### Log entry, crystals of space group P3m1: minimum direct gap, lattice parameter a and density

This table holds the minimum direct gap, lattice parameter a and density for 10 crystals of space group P3m1. None of it is measured: the numbers were computed with r2SCAN+D3(BJ), using VASP.

| crystal | minimum direct gap (eV) | a (Å) | density (g/cm³) |
|---|---|---|---|
| Ga3SbP2 | 0.2 | 3.994 | 4.81 |
| In4Te2SeS | 0.4 | 4.137 | 5.40 |
| Ga8Te4Se3S | 0.6 | 3.901 | 5.15 |
| GaIn3Te4 | 0.6 | 4.252 | 5.57 |
| GaIn3Se4 | 0.8 | 3.951 | 5.36 |
| Ge2SeS3 | 0.9 | 3.454 | 4.34 |
| W2Mo2Se3S5 | 1.0 | 3.216 | 7.02 |
| GeSnS4 | 1.2 | 3.535 | 4.15 |
| GaIn3S4 | 1.3 | 3.792 | 4.49 |
| Al2BP3 | 1.6 | 3.637 | 2.51 |

Where the minimum direct gap is larger, the lattice parameter a is usually smaller. Take GaIn3S4 (minimum direct gap 1.3 eV, lattice parameter a 3.792 Å) and Ge2SeS3 (minimum direct gap 0.9 eV, lattice parameter a 3.454 Å). The first has the larger minimum direct gap, but its lattice parameter a is larger, which goes against the trend. Look at GaIn3S4 3.792 Å, GaIn3Se4 3.951 Å, GaIn3Te4 4.252 Å. One element is swapped for the next one down its group each time, and the lattice parameter a increases at every step. The 3 crystals that contain tellurium have a mean lattice parameter a of 4.097 Å. The others average 3.654 Å.